Results for aluminium-doped crystals: distance to the site's neighbours, maximum gap near the Fermi level and substitution energy

The table below gives the distance to the site's neighbours, maximum gap near the Fermi level and substitution energy of 9 aluminium-doped crystals. All values were calculated with r2SCAN in the unnamed plane-wave code.

| crystal | crystal structure | defect | mean distance to neighbours (Å) | max. gap near the Fermi level (eV) | substitution energy (eV) |
|---|---|---|---|---|---|
| GaInO3 | P6_3/mmc | Al-doped, cell of 40 atoms | 1.99 | 2.30 | -2.8 |
| MgZn5O6 | P3m1 | Al-doped, cell of 36 atoms | 1.80 | 1.36 | -2.6 |
| CuIrGeS4 | Imma | Al-doped, cell of 28 atoms | 2.40 | 0.80 | -1.6 |
| Ga2SeS2 | I4_1md | Al-doped, cell of 30 atoms | 2.31 | 2.95 | -1.0 |
| GaAgSe2 | I-42d | Al-doped, cell of 40 atoms | 2.40 | 0.93 | -0.8 |
| Mg5Zn2O7 | C2/m | Al-doped, cell of 42 atoms | 1.97 | 3.72 | -0.7 |
| Zn2SiGeAs4 | I-4 | Al-doped, cell of 32 atoms | 2.44 | 1.01 | -0.2 |
| HfSiC2 | P6_3mc | Al-doped, +0.8% biaxial strain in the (0001) plane, cell of 32 atoms | 2.07 | 1.36 | 0.7 |
| ZrPdSn | half-Heusler | Al-doped, cell of 24 atoms | 2.69 | 0.60 | 0.9 |

Of the crystals in the table, Al-doped ZrPdSn has the largest distance to the site's neighbours (2.69 Å) and Al-doped MgZn5O6 the smallest (1.80 Å). As a rule, the distance to the site's neighbours is smaller where the maximum gap near the Fermi level is larger, though the rule is not strict. Compare Al-doped Ga2SeS2 with Al-doped MgZn5O6. The maximum gap near the Fermi level of Al-doped Ga2SeS2 is larger (2.95 eV against 1.36 eV), while its distance to the site's neighbours is larger (2.31 Å against 1.80 Å), contrary to the tendency. If we separate the 3 crystals that contain oxygen from the rest, their mean distance to the site's neighbours is 1.92 Å, against 2.38 Å for the rest.

The defect energies refer to neutral defects, with atoms exchanged with the pure elements.